# Calculated minimum direct gap and effective hole mass of crystals that contain vanadium

The table below lists the minimum direct gap and effective hole mass of 6 crystals that contain vanadium, as calculated with PBE+U in SIESTA. The calculations start from structures that had already been relaxed at the PBEsol level. Unlike the other columns, the mean atomic mass is obtained from the formula alone and not from the calculations.

```
crystal         minimum direct gap (eV)  hole mass (mₑ)  mean atomic mass (u)
Ta3VO10 (Pm)                       1.78           2.796                  53.8
Ta3VO10 (P4mm)                     0.30           1.483                  53.8
LuVO4 (I4_1/a)                     2.87           2.044                  48.3
Li2TaVO6 (R-3)                     1.83           1.874                  34.2
YVO4 (I4_1/a)                      3.08           2.145                  34.0
VAlO4 (I4_1/a)                     2.29           1.454                  23.7
```

The minimum direct gap ranges from 0.30 eV for Ta3VO10 (P4mm) to 3.08 eV for YVO4. A tendency can be seen for the minimum direct gap to be smaller in those crystals whose mean atomic mass is higher.

LuVO4 and Li2TaVO6 illustrate that the relation is not strict: LuVO4 has the higher mean atomic mass of the two (48.3 u against 34.2 u), yet the larger minimum direct gap (2.87 eV against 1.83 eV). Although the mean atomic mass of Li2TaVO6 (34.2 u) is close to that of YVO4 (34.0 u), their minimum direct gap values, 1.83 eV and 3.08 eV, are distinctly different. The 3 crystals that contain tantalum have a mean minimum direct gap of 1.30 eV, against 2.75 eV for the remaining entries.